The distance to the site's neighbours and change in volume per atom of 14 point defects in crystals that contain indium were computed with GFN1-xTB. Tblite 0.8.0 was used for all runs, and the table shows the results.

```
crystal     crystal structure                                                               defect  mean distance to neighbours (Å)  change in volume (%)
Al5InP6                  P3m1                                                              16.7% C                             2.23                -5.471
In4As3P                   R3m                                            C-doped, cell of 32 atoms                             2.28                -3.616
In6As5N                  P31m                                           Sn-doped, cell of 36 atoms                             2.15                -2.157
In2AsP                   P3m1                                           Ge-doped, cell of 36 atoms                             2.41                -0.918
Al3InAs2P2                 Pm   S-doped, +2.4% biaxial strain in the (001) plane, cell of 32 atoms                             2.50                -0.483
AlIn4P5                   R3m                                           As-doped, cell of 30 atoms                             2.63                 0.187
In5SbP4                 I-4m2                                                              12.5% S                             2.61                 0.695
AlGa2InP4               P-42m                                           Ge-doped, cell of 32 atoms                             2.41                 0.798
InP                      Imm2  Se-doped, −1.2% biaxial strain in the (110) plane, cell of 32 atoms                             2.67                 0.836
In6AsP5                    Cm                                            S-doped, cell of 24 atoms                             2.61                 0.857
In6SbAs2P3               P3m1                                           Te-doped, cell of 36 atoms                             2.85                 1.713
In4AsP3                 I-42m                                           Te-doped, cell of 32 atoms                             2.84                 2.523
Ga2InAsP2                P3m1                                           Se-doped, cell of 24 atoms                             2.61                 2.649
Al2GaIn3P6               P3m1                                                             16.7% Sn                             2.82                 3.242
```

In general, a larger distance to the site's neighbours goes with a larger change in volume per atom. An exception to the trend: Se-doped InP has a larger distance to the site's neighbours than Se-doped Ga2InAsP2 (2.67 Å against 2.61 Å), but a smaller change in volume per atom (0.836 % against 2.649 %). At the top of the range in distance to the site's neighbours is Te-doped In6SbAs2P3, with 2.85 Å. At the bottom is Sn-doped In6As5N, with 2.15 Å.